I ran PBEsol calculations in the unnamed code for 10 crystals of space group I4/mcm that contain gallium, and the table below gives the formation energy, density and lattice parameter a that came out of them. I included the mean atomic mass, though it comes from the formula alone and not from the calculations.

| crystal | formation energy (eV/atom) | mean atomic mass (u) | density (g/cm³) | a (Å) |
|---|---|---|---|---|
| Ba3GaO5 | -2.36 | 62 | 6.222 | 7.1320 |
| NaGaTe2 | -0.57 | 87 | 5.222 | 8.0959 |
| GaTlSe2 | -0.53 | 108 | 7.097 | 7.9549 |
| Zr2Ga | -0.51 | 84 | 7.083 | 6.6192 |
| GaTlTe2 | -0.33 | 132 | 7.453 | 8.3505 |
| GaInTe2 | -0.27 | 110 | 6.405 | 8.2641 |
| GaTe | -0.20 | 99 | 6.233 | 7.9811 |
| GaAgTe2 | -0.02 | 108 | 7.242 | 7.7878 |
| GaAuTe2 | 0.11 | 130 | 9.337 | 7.2880 |
| Ga2Ge | 0.12 | 71 | 6.226 | 6.0287 |

The mean atomic mass and the lattice parameter a broadly go together here, so that a higher mean atomic mass usually comes with a larger lattice parameter a. GaAuTe2 and NaGaTe2 go against the trend. With a mean atomic mass of 130 u, GaAuTe2 lies above NaGaTe2 at 87 u, while its lattice parameter a is smaller, at 7.2880 Å against 8.0959 Å. GaTlTe2 comes out with the largest lattice parameter a in the table (8.3505 Å), and Ga2Ge with the smallest lattice parameter a (6.0287 Å).